We calculated the formation energy, effective hole mass and volume per atom of 9 crystals that contain sulfur with PBEsol in VASP. The table gives the values. The mean atomic mass was taken from the chemical formula and was not calculated.

| crystal | structure | formation energy (eV/atom) | hole mass (mₑ) | mean atomic mass (u) | volume per atom (Å³) |
|---|---|---|---|---|---|
| Sc3BiS2O4 | Amm2 | −2.475 | 1.27 | 47.20 | 14.7 |
| Mg2Cd5S7 | R3m | −0.844 | 0.45 | 59.65 | 24.1 |
| Mg2Cd2Te3S | Pmm2 | −0.681 | 0.54 | 86.04 | 30.9 |
| PtSn3Se2S6 | R-3m | −0.418 | 0.66 | 75.13 | 23.4 |
| Rb2Pt3Se2S2 | Fmm2 | −0.692 | 0.83 | 108.69 | 25.7 |
| K2Hg3Si2S8 | C2 | −0.694 | 0.77 | 66.17 | 25.1 |
| Zn5SeS4 | Imm2 | −0.780 | 0.36 | 53.41 | 19.8 |
| Zr2HfPb3S9 | P3m1 | −1.043 | 0.75 | 84.74 | 25.2 |
| Sb2As2Te3S3 | Cm | −0.085 | 0.59 | 87.23 | 26.0 |

Crystals with a higher mean atomic mass mostly had a larger volume per atom as well. Comparing Rb2Pt3Se2S2 with Mg2Cd2Te3S went against the tendency: the mean atomic mass of Rb2Pt3Se2S2 was higher (108.69 u against 86.04 u), yet its volume per atom was smaller (25.7 Å³ against 30.9 Å³). Of the crystals in the table, Mg2Cd2Te3S had the largest volume per atom, at 30.9 Å³, and Sc3BiS2O4 the smallest volume per atom, at 14.7 Å³.